## Basal-plane product of resistivity and mean free path and lattice parameter a: results for crystals with the hcp structure

Calculations with r2SCAN in the unnamed plane-wave code gave basal-plane product of resistivity and mean free path and lattice parameter a for 12 crystals with the hcp structure, as tabulated below.

\begin{tabular}{lrr}
\hline
crystal & basal-plane product of resistivity and mean free path (×10⁻¹⁶ Ω m²) & a (Å) \\
\hline
Hf & 15.199 & 3.20 \\
Sc & 15.062 & 3.33 \\
Na & 14.280 & 3.76 \\
Ag & 8.290 & 2.89 \\
Au & 8.219 & 2.91 \\
Re & 7.271 & 2.76 \\
Sn & 7.063 & 3.40 \\
Cu & 6.609 & 2.53 \\
Al & 5.142 & 2.81 \\
Ir & 4.953 & 2.73 \\
Rh & 4.529 & 2.70 \\
Pt & 3.825 & 2.73 \\
\hline
\end{tabular}

Values of basal-plane product of resistivity and mean free path range from 3.825 ×10⁻¹⁶ Ω m² for Pt to 15.199 ×10⁻¹⁶ Ω m² for Hf. Basal-plane product of resistivity and mean free path and lattice parameter a tend to rise together: where basal-plane product of resistivity and mean free path is larger, lattice parameter a is usually larger.

The tendency does not hold for Ag and Sn. With basal-plane product of resistivity and mean free path values of 8.290 ×10⁻¹⁶ Ω m² and 7.063 ×10⁻¹⁶ Ω m², the lattice parameter a of Ag is smaller: 2.89 Å against 3.40 Å. Cu and Pt also break the tendency. Cu has the larger basal-plane product of resistivity and mean free path of the two, 6.609 ×10⁻¹⁶ Ω m² against 3.825 ×10⁻¹⁶ Ω m², but its lattice parameter a of 2.53 Å is smaller than the 2.73 Å of Pt.